**Elastic constant C13, transverse speed of sound, elastic constant C33 and longitudinal speed of sound for a set of crystals that contain oxygen**

Listed below are 7 crystals that contain oxygen together with their elastic constant C13, transverse speed of sound, elastic constant C33 and longitudinal speed of sound, as calculated in UPET at the PET-MAD-S 1.6 level.

```
crystal            C13 (GPa)  transverse speed of sound (km/s)  C33 (GPa)  longitudinal speed of sound (km/s)
Ba2AuClO2 (R-3m)        30.1                              1.52      56.09                                3.28
Zr2N2O (I4/mmm)        111.6                              3.03     264.43                                6.77
CaTiMoO6 (P312)         62.6                              3.48     108.70                                6.56
MgSiO3 (R-3c)           44.9                              4.42     158.05                                7.83
BPO4 (I-4)              44.5                              4.77     166.68                                7.17
MgTiO3 (R-3)            83.6                              4.85     275.81                                8.61
Sr2VAlO6 (P4/mmm)      116.7                              4.85     280.62                                8.09
```

The elastic constant C33 and the elastic constant C13 tend to rise together: a higher elastic constant C33 mostly goes with a higher elastic constant C13. One case running against this is BPO4, whose elastic constant C33 (166.68 GPa) exceeds that of CaTiMoO6 (108.70 GPa) while its elastic constant C13 (44.5 GPa) is lower than that of CaTiMoO6 (62.6 GPa).